### Maximum atomic spin moment, substitution energy and gap between filled and empty levels across phosphorus-doped crystals

Table below has 14 phosphorus-doped crystals. Columns: maximum atomic spin moment, substitution energy and gap between filled and empty levels. All values calculated with PBEsol in VASP.

| crystal | crystal structure | defect | max. spin moment of an atom (μB) | substitution energy (eV) | gap between filled and empty levels (eV) |
|---|---|---|---|---|---|
| SrTiO3 | cubic perovskite | P-doped, cell of 40 atoms | 0.28 | 8.5 | 0.00 |
| Ba3HfTi2O9 | Cmm2 | P-doped, cell of 30 atoms | 0.31 | 8.1 | 0.12 |
| KLaTi2O6 | Pmm2 | P-doped, cell of 40 atoms | 0.28 | 8.1 | 0.46 |
| Y2TaNbO8 | C2 | P-doped, cell of 24 atoms | 0.30 | 7.5 | 0.24 |
| Ti4Bi2O11 | C2/m | P-doped, cell of 34 atoms | 0.21 | 6.7 | 0.07 |
| Ba2LaNbO6 | C2/m | P-doped, cell of 40 atoms | 0.30 | 6.7 | 0.40 |
| TiO2 | Pbcn | P-doped, cell of 24 atoms | 0.30 | 6.4 | 0.02 |
| BiVO4 | I4_1/amd | P-doped, cell of 36 atoms | 0.33 | 5.9 | 0.51 |
| TiBi2O5 | Cmc2_1 | P-doped, cell of 32 atoms | 0.30 | 5.6 | 0.36 |
| TaNbO5 | P2/m | P-doped, cell of 28 atoms | 0.34 | 5.4 | 0.78 |
| BaAl2Se2S2 | Cccm | P-doped, cell of 28 atoms | 0.29 | 2.9 | 0.15 |
| ZnHgO2 | P3m1 | P-doped, cell of 36 atoms | 0.18 | 2.9 | 0.00 |
| Sr2MgB2S6 | C2/m | P-doped, cell of 33 atoms | 0.30 | 2.3 | 0.55 |
| KS | P-62m | P-doped, cell of 36 atoms | 0.26 | 1.9 | 0.00 |

For maximum atomic spin moment, P-doped TaNbO5 is at the top with 0.34 μB and P-doped ZnHgO2 at the bottom with 0.18 μB. Where the maximum atomic spin moment is larger, the gap between filled and empty levels is mostly larger as well. P-doped Ba3HfTi2O9 and P-doped KLaTi2O6 go against this. Maximum atomic spin moment: 0.31 μB for P-doped Ba3HfTi2O9, 0.28 μB for P-doped KLaTi2O6. Gap between filled and empty levels: 0.12 eV for P-doped Ba3HfTi2O9, 0.46 eV for P-doped KLaTi2O6. So P-doped Ba3HfTi2O9 has the larger maximum atomic spin moment but the smaller gap between filled and empty levels. Only neutral defects are considered. Atoms are exchanged with the pure elements.